The table below gives the energy above the bulk and band gap of 6 sheets that contain antimony, calculated with rev-vdW-DF2 in VASP.

| crystal | form | energy above the bulk (J/m²) | band gap (eV) |
|---|---|---|---|
| GeBiSbS4 | 2 layers | 0.31 | 0.59 |
| InGeSbTe4 | single layer | 0.37 | 0.38 |
| In2BiSbTe6 | single layer | 0.35 | 0.28 |
| GeSb2Se4 | 2 layers | 0.42 | 0.00 |
| AlGe2SbSe5 | 2 layers | 0.41 | 0.00 |
| InSbTe3 | single layer | 0.38 | 0.00 |

The energy above the bulk and the band gap tend to move in opposite directions: crystals with a higher energy above the bulk mostly show a smaller band gap. An exception can be seen in InGeSbTe4, whose energy above the bulk (0.37 J/m²) is higher than that of In2BiSbTe6 (0.35 J/m²), while its band gap (0.38 eV) is larger than that of In2BiSbTe6 (0.28 eV). In the table, GeSb2Se4 has the highest energy above the bulk and GeBiSbS4 the lowest energy above the bulk, with values of 0.42 J/m² and 0.31 J/m² respectively.